### Volumes per atom of crystals of space group C2/m that contain germanium

Listed are 7 crystals of space group C2/m that contain germanium and their volumes per atom. The calculations used Tersoff and were carried out in LAMMPS. Unlike the other columns, the mean atomic mass needs no calculation. The formula fixes it.

| crystal | mean atomic mass (u) | volume per atom (Å³) |
|---|---|---|
| Ge | 72.6 | 24.0 |
| SiGe7 | 67.1 | 22.3 |
| SiGe4 | 63.7 | 22.1 |
| SiGe | 50.4 | 21.3 |
| Si3Ge2 | 45.9 | 21.0 |
| Si2Ge | 42.9 | 20.9 |
| Si4Ge | 37.0 | 20.5 |

At one end of the volume per atom column stands Ge with 24.0 Å³. At the other end stands Si4Ge with 20.5 Å³. Ranking the crystals by volume per atom reproduces their ranking by mean atomic mass exactly.